The table below lists the volume per atom and density of 17 crystals of space group R3m, as calculated with MACE-MPA-0 in MACE. The mean atomic mass given in the table is not a result of the calculations but follows directly from the formula.

| crystal | volume per atom (Å³) | mean atomic mass (u) | density (g/cm³) |
|---|---|---|---|
| Si9Sn5 | 25.435 | 60.5 | 3.947 |
| Ga7Sb3P4 | 24.479 | 69.8 | 4.735 |
| CdTe | 36.844 | 120.0 | 5.409 |
| Zn6CdTe5Se2 | 28.970 | 92.9 | 5.325 |
| GeC | 12.380 | 42.3 | 5.676 |
| ZrHfCN | 12.268 | 73.9 | 10.008 |
| AlBAs2 | 18.943 | 46.9 | 4.112 |
| CoAgSO | 13.450 | 53.7 | 6.632 |
| YSc2Al2As5 | 20.561 | 60.7 | 4.905 |
| Li4InAu2Sn | 17.431 | 81.9 | 7.803 |
| ZrSi6Ge3C4 | 14.865 | 37.5 | 4.194 |
| KAgIBr | 33.758 | 88.4 | 4.351 |
| Si2Ge2C | 17.256 | 42.7 | 4.108 |
| Al3Ga2SbAs4 | 24.527 | 64.2 | 4.345 |
| Ga2BiAs | 28.507 | 105.8 | 6.165 |
| In4As3N | 25.962 | 87.3 | 5.581 |
| LaAlO3 | 13.749 | 42.8 | 5.166 |

- The volume per atom ranges from 12.268 Å³ for ZrHfCN to 36.844 Å³ for CdTe.
- Crystals with a higher mean atomic mass tend, on the whole, to have a larger volume per atom as well.
- ZrHfCN departs from this tendency. Its mean atomic mass is higher than that of AlBAs2 (73.9 u against 46.9 u), yet its volume per atom is smaller (12.268 Å³ against 18.943 Å³).
- A similar exception is presented by Li4InAu2Sn and Si9Sn5. Of the two, Li4InAu2Sn has the higher mean atomic mass (81.9 u and 60.5 u, respectively), while its volume per atom of 17.431 Å³ is nonetheless smaller than the value of 25.435 Å³ obtained for Si9Sn5.
- Of the crystals in the table, 4 contain carbon. Their mean volume per atom is 14.192 Å³, while that of the remaining crystals is 24.047 Å³.